The table below holds 6 crystals that contain selenium. Its columns give the effective electron mass and effective hole mass. The values come from calculations with optB88-vdW in CP2K 2026.2. Structure relaxation was done separately, with rev-vdW-DF2.

| crystal | structure | electron mass (mₑ) | hole mass (mₑ) |
|---|---|---|---|
| W3MoSe7S | P3m1 | 0.55 | 1.0 |
| W2Mo2Te5Se3 | P3m1 | 0.47 | 0.7 |
| Sn2SeS3 | P3m1 | 0.35 | 0.6 |
| Zr2SeS3 | P3m1 | 0.70 | 0.3 |
| ZrSn4Se2S8 | P3m1 | 0.58 | 0.6 |
| PdSeO3 | P2_1/m | 2.08 | 2.1 |

Of all crystals in the table, PdSeO3 has the largest effective hole mass, at 2.1 mₑ. The smallest effective hole mass belongs to Zr2SeS3, at 0.3 mₑ. For these crystals, the effective hole mass and the effective electron mass appear unrelated.